## Exercise: comparing maximum gap near the Fermi level and maximum atomic spin moment across point defects in crystals that contain oxygen

We start from a table of 9 point defects in crystals that contain oxygen. For each one it gives the maximum gap near the Fermi level and maximum atomic spin moment, as calculated with revPBE in SIESTA 5.4.2. These calculations start from structures that had already been relaxed with PBEsol.

| crystal | crystal structure | defect | max. gap near the Fermi level (eV) | max. spin moment of an atom (μB) |
|---|---|---|---|---|
| ZrHfO4 | P-4m2 | Hf vacancy, cell of 23 atoms | 2.967 | 0.66 |
| LaSc2BiO6 | R3 | Sc vacancy (site 2 of 2), cell of 29 atoms | 2.680 | 0.16 |
| Zr3HfO8 | P-4m2 | Hf vacancy, cell of 47 atoms | 3.292 | 0.68 |
| TaSbO5 | Pm | N-doped, cell of 28 atoms | 1.334 | 0.81 |
| K3Mo2IO7 | P6_3/mmc | Nb-doped, cell of 26 atoms | 1.968 | 0.47 |
| CsLiMoO4 | F-43m | Mg-doped, cell of 28 atoms | 4.257 | 0.17 |
| BaZrO3 | I4/mcm | 8.33% N | 1.892 | 0.74 |
| HfO2 | P4_2/nmc | Y-doped, cell of 24 atoms | 4.767 | 0.08 |
| BaSrTi2O6 | Pm | 12.5% V | 1.231 | 0.73 |

Here the maximum gap near the Fermi level and the maximum atomic spin moment tend to move in opposite directions. Not every pair follows this. Although the Hf vacancy in Zr3HfO8 has a larger maximum gap near the Fermi level than the Sc vacancy in LaSc2BiO6 (3.292 eV against 2.680 eV), its maximum atomic spin moment is larger (0.68 μB against 0.16 μB). Averaged over the 3 crystals that contain zirconium, the maximum atomic spin moment is 0.69 μB, against 0.40 μB for the remaining crystals. Looking down the maximum atomic spin moment column, the largest value belongs to N-doped TaSbO5 (0.81 μB) and the smallest to Y-doped HfO2 (0.08 μB).